### Computed density, volume per atom and formation energy for crystals of space group Amm2

For 16 crystals of space group Amm2, the table gives the density, volume per atom and formation energy as calculated with PBE in VASP. The mean atomic mass comes from the formula, not from the calculations.

\begin{tabular}{lrrrr}
\hline
crystal & mean atomic mass (u) & density (g/cm³) & volume per atom (Å³) & formation energy (eV/atom) \\
\hline
NaBO2 & 16.45 & 2.37 & 11.517 & -2.0714 \\
HfTi4Ta5Si6 & 90.20 & 9.49 & 15.788 & -0.6787 \\
Zn4TeS3 & 60.66 & 4.50 & 22.403 & -0.6609 \\
Al4AsP3 & 34.47 & 2.66 & 21.497 & -0.5890 \\
Fe5CoB6 & 33.58 & 7.01 & 7.960 & -0.3685 \\
HfRh3Ir3As4 & 123.96 & 12.99 & 15.852 & -0.3668 \\
In4As3P & 89.38 & 5.15 & 28.815 & -0.2340 \\
Al2Ga2Sb3As & 79.20 & 4.63 & 28.378 & -0.2097 \\
NbWSi4 & 64.85 & 7.45 & 14.461 & -0.1661 \\
Au4SiPbP4 & 114.71 & 9.18 & 20.753 & -0.0347 \\
MnFeCoNi & 57.10 & 8.01 & 11.843 & -0.0105 \\
Mg14SiBi & 36.08 & 2.64 & 22.730 & 0.0200 \\
Cu5AgSn2 & 82.88 & 8.87 & 15.515 & 0.0361 \\
Ga4Sb3N & 82.27 & 5.50 & 24.857 & 0.0766 \\
Si3Ge4Pb & 72.75 & 4.95 & 24.388 & 0.1598 \\
GaInB6Sb8 & 76.47 & 5.91 & 21.482 & 0.3957 \\
\hline
\end{tabular}

The density of HfRh3Ir3As4, 12.99 g/cm³, is the highest in the table, and that of NaBO2, 2.37 g/cm³, is the lowest. As a tendency, crystals whose density is higher also have a higher mean atomic mass.

The tendency does not hold for Fe5CoB6 and Al2Ga2Sb3As: the density of Fe5CoB6 is higher (7.01 g/cm³ against 4.63 g/cm³), but its mean atomic mass, 33.58 u, is lower than that of Al2Ga2Sb3As, 79.20 u. Al2Ga2Sb3As owes its lower density relative to Fe5CoB6 to the room its atoms take up: 28.378 Å³ per atom, compared with 7.960 Å³. Since density is mass per atom over volume per atom, this outweighs the heavier atoms. The comparison of MnFeCoNi with In4As3P runs counter to the tendency as well: a higher density, 8.01 g/cm³ as opposed to 5.15 g/cm³, goes with a mean atomic mass that is lower, 57.10 u as opposed to 89.38 u. Although the atoms of In4As3P are heavier, it is the less dense of the two, since its volume per atom of 28.815 Å³ exceeds the 11.843 Å³ of MnFeCoNi. The extra room outweighs the extra mass.